**Calculated density and density of states near the Fermi level of crystals of space group I4/mmm**

Calculations with PBEsol in the unnamed plane-wave code give the density and density of states near the Fermi level listed below for 20 crystals of space group I4/mmm.

```
crystal    density (g/cm³)  DOS within 0.2 eV of the Fermi level (states/eV per atom)
HoOs2Pb2            14.229                                                       1.97
Mn8Cr                8.587                                                       1.78
AlNi7                8.558                                                       1.28
SrVPb2               8.215                                                       0.95
Al2Ni5Pd             8.174                                                       0.88
TiMo2                8.660                                                       0.76
BaMnGe2              6.081                                                       0.73
TiAl2                3.549                                                       0.51
RbFe2Bi2             8.384                                                       0.47
LaRu2Ge2             8.813                                                       0.47
HgSe                10.075                                                       0.46
In4Au                9.329                                                       0.40
Zr2TiN3              6.798                                                       0.37
Sr2MoO4              5.785                                                       0.36
BaRu2As2             7.854                                                       0.34
Zr3Ta2CN4           10.229                                                       0.31
CuAg3               10.436                                                       0.28
Al3Ru2               6.983                                                       0.27
NiIr2Si6             7.793                                                       0.27
Hf2Si3N5             8.341                                                       0.22
```

The density ranges from 3.549 g/cm³ for TiAl2 to 14.229 g/cm³ for HoOs2Pb2. In this set of crystals, the density of states near the Fermi level does not follow the density in any recognizable way. Separating the 3 crystals that contain titanium from the rest gives a mean density of 6.336 g/cm³ for the former and 8.698 g/cm³ for the latter.